Point defects in crystals that contain strontium: distance to the site's neighbours, maximum gap near the Fermi level and change in volume per atom

So what we're looking at is distance to the site's neighbours, maximum gap near the Fermi level and change in volume per atom for 13 point defects in crystals that contain strontium, all calculated with PBEsol in VASP.

| crystal | crystal structure | defect | mean distance to neighbours (Å) | max. gap near the Fermi level (eV) | change in volume (%) |
|---|---|---|---|---|---|
| Ba2SrTi3O9 | Amm2 | La-doped, cell of 30 atoms | 2.73 | 2.0 | -1.9 |
| BaSrTi2O6 | R3m | Sn-doped, cell of 30 atoms | 2.05 | 2.0 | 1.4 |
| SrMg2N2 | P4mm | 8.33% Cu | 2.23 | 1.0 | -0.6 |
| BaSrMgTeO6 | F-43m | 16.7% N | 2.05 | 1.0 | 1.9 |
| SrAu2O4 | I4_1/a | Ba-doped, cell of 28 atoms | 2.71 | 1.5 | 2.1 |
| BaSr2Hf3O9 | P4/mmm | F-doped, cell of 30 atoms | 2.24 | 3.7 | 0.7 |
| SrPb3Se2S2 | R-3m | Ba-doped, cell of 32 atoms | 3.16 | 0.6 | 1.2 |
| Sr2Si | Pnma | 25% P | 3.35 | 0.3 | -1.5 |
| SrLi2Nb2O7 | Cmcm | N-doped, cell of 24 atoms | 2.12 | 0.6 | 0.8 |
| Sr4PtO6 | R-3c | Rh-doped, cell of 44 atoms | 2.04 | 2.0 | -0.3 |
| SrMgSe2 | R-3m | 7.14% Br, −1.5% biaxial strain in the (0001) plane | 3.05 | 2.3 | 0.7 |
| SrCaF4 | R-3m | Lu-doped, cell of 24 atoms | 2.28 | 6.2 | 1.8 |
| SrZn2P2 | P-3m1 | Ge-doped, cell of 30 atoms | 2.49 | 0.5 | 0.8 |

For maximum gap near the Fermi level and distance to the site's neighbours, there's no clear pattern across the table.